## Calculated mean nearest-neighbour distance and surface energy of films with (11-20) faces

The table below lists the mean nearest-neighbour distance and surface energy of 10 films with (11-20) faces, all calculated with PET-MAD-S 1.6 in UPET.

```
crystal	crystal structure	film	mean nearest-neighbour distance (Å)	surface energy (J/m²)
CsBrF6(11-20)	R-3	4.0 Å	2.0260	0.13
In2AsN(11-20)	R3m	7.7 Å	2.2405	0.40
InAg(11-20)	P3m1	9.8 Å	2.8116	0.48
AlGaSbAs(11-20)	P3m1	8.5 Å	2.4893	0.52
AlCu(11-20)	WC type	4.1 Å	2.4526	1.49
Ta2CN(11-20)	P3m1	6.5 Å	1.9988	1.91
TaC(11-20)	WC type	7.6 Å	2.1488	2.83
Hf4CN3(11-20)	R-3m	6.4 Å	2.1508	3.13
NbWCN(11-20)	P3m1	5.9 Å	2.0837	3.26
TaN(11-20)	WC type	10.2 Å	2.1577	3.33
```

Of all the crystals here, InAg(11-20) has the largest mean nearest-neighbour distance (2.8116 Å), while Ta2CN(11-20) has the smallest (1.9988 Å). Knowing the mean nearest-neighbour distance of a crystal here tells you little about its surface energy, since the two show no clear connection. Compare CsBrF6(11-20) and Ta2CN(11-20): their mean nearest-neighbour distance is almost the same (2.0260 Å and 1.9988 Å), but their surface energy clearly differs, 0.13 J/m² against 1.91 J/m².